This page gives calculated volume per atom and formation energy for 14 crystals that contain dysprosium. The calculations were done in VASP at the PBE level. The mean atomic mass in the table comes straight from the formula, not from the calculations.

| crystal | mean atomic mass (u) | volume per atom (Å³) | formation energy (eV/atom) |
|---|---|---|---|
| DyNi4P2 (P4_2/mnm) | 66 | 12.9 | -0.842 |
| DyTiFe11 (Imm2) | 63 | 13.0 | -0.080 |
| DyAlNi5 (Pnma) | 69 | 13.4 | -0.445 |
| DyCr2BP (Cmcm) | 62 | 14.0 | -0.507 |
| DyCo3As2 (C2/m) | 82 | 14.5 | -0.623 |
| DyCoSi3 (Pm-3m) | 61 | 15.4 | -0.383 |
| DyGa3Co (Pm-3m) | 86 | 16.8 | -0.488 |
| Dy2Al7Ni (I4_1md) | 57 | 18.8 | -0.426 |
| DyNi2Sb2 (P4/nmm) | 105 | 19.4 | -0.560 |
| DyY2CoGe2 (Pnma) | 91 | 22.2 | -0.741 |
| DyMgCr (Pnma) | 80 | 23.3 | 0.300 |
| DyHoFeSn2 (C2/m) | 124 | 23.8 | -0.478 |
| Dy9Nb4Ni (P6_3/mmc) | 135 | 25.7 | 0.056 |
| Dy4MgNi (F-43m) | 122 | 26.1 | -0.214 |

In terms of volume per atom, DyNi4P2 sits at the low end with 12.9 Å³ and Dy4MgNi at the high end with 26.1 Å³. There is a rough trend that the mean atomic mass is higher where the volume per atom is larger.

The trend breaks for Dy2Al7Ni and DyAlNi5. Dy2Al7Ni has a volume per atom of 18.8 Å³ and DyAlNi5 one of 13.4 Å³, yet the mean atomic mass is 57 u for Dy2Al7Ni and 69 u for DyAlNi5, so lower for Dy2Al7Ni. Likewise, DyCoSi3 has the larger volume per atom when set against DyNi4P2 (15.4 Å³ and 12.9 Å³), yet its mean atomic mass is lower, with 61 u for DyCoSi3 and 66 u for DyNi4P2. Volumes from PBE are usually slightly larger than measured, and the densities are correspondingly slightly low.